For 7 crystals that contain silicon, the table gives densities of states near the Fermi level as calculated with PBE in FLEUR MaX-R8.1. The crystal structures were relaxed beforehand with another method, PBEsol. Only the formula is needed for the mean atomic mass, so this column is not a calculated result.

| crystal | DOS within 0.2 eV of the Fermi level (states/eV per atom) | mean atomic mass (u) |
|---|---|---|
| PtIrSiGe (Pmn2_1) | 0.14 | 122 |
| La2NiPdSi4 (Amm2) | 0.42 | 69 |
| NbV2NiSi4 (Pmm2) | 0.48 | 46 |
| VMoSi4 (Cmmm) | 0.35 | 43 |
| Hf2TiNbSi4 (Pmmm) | 0.52 | 76 |
| HfNbSi2 (Pmmn) | 0.42 | 82 |
| TiPtSi4 (Amm2) | 0.51 | 59 |

Of the crystals in the table, Hf2TiNbSi4 has the highest density of states near the Fermi level, 0.52 states/eV per atom, and PtIrSiGe the lowest density of states near the Fermi level, 0.14 states/eV per atom. No clear link between the mean atomic mass and the density of states near the Fermi level can be seen here. The 3 crystals that contain niobium have a mean density of states near the Fermi level of 0.47 states/eV per atom, the others one of 0.35 states/eV per atom.